Crystals of space group P4/mmm that contain aluminium: lattice parameter a and density

For 7 crystals of space group P4/mmm that contain aluminium, VASP 6.6.1 calculations at the vdW-DF-cx level give the lattice parameter a and density shown below. The column of mean atomic mass follows directly from each formula.

```
crystal,mean atomic mass (u),a (Å),density (g/cm³)
AlGaRu2,74.71,2.991,9.291
TaAl2Ru3,89.69,3.066,10.550
TiAl,37.42,2.803,3.907
AlGaNi2,53.52,2.893,7.488
AlGaIr2,120.29,3.014,14.610
TaAl6W,65.84,3.999,7.089
AlGaCo2,53.64,2.841,7.812
```

The largest lattice parameter a belongs to TaAl6W (3.999 Å), the smallest to TiAl (2.803 Å). Crystals with a larger lattice parameter a mostly have a higher mean atomic mass as well. Compare TaAl6W with AlGaIr2. With 3.999 Å, TaAl6W has the larger lattice parameter a (against 3.014 Å), yet its mean atomic mass of 65.84 u is lower than the 120.29 u of AlGaIr2. For AlGaRu2 and AlGaIr2, lattice parameter a is nearly equal (2.991 Å against 3.014 Å), while mean atomic mass differs clearly (74.71 u against 120.29 u). Averaged over the 4 crystals that contain gallium, the lattice parameter a is 2.935 Å. Over the remaining crystals it is 3.289 Å.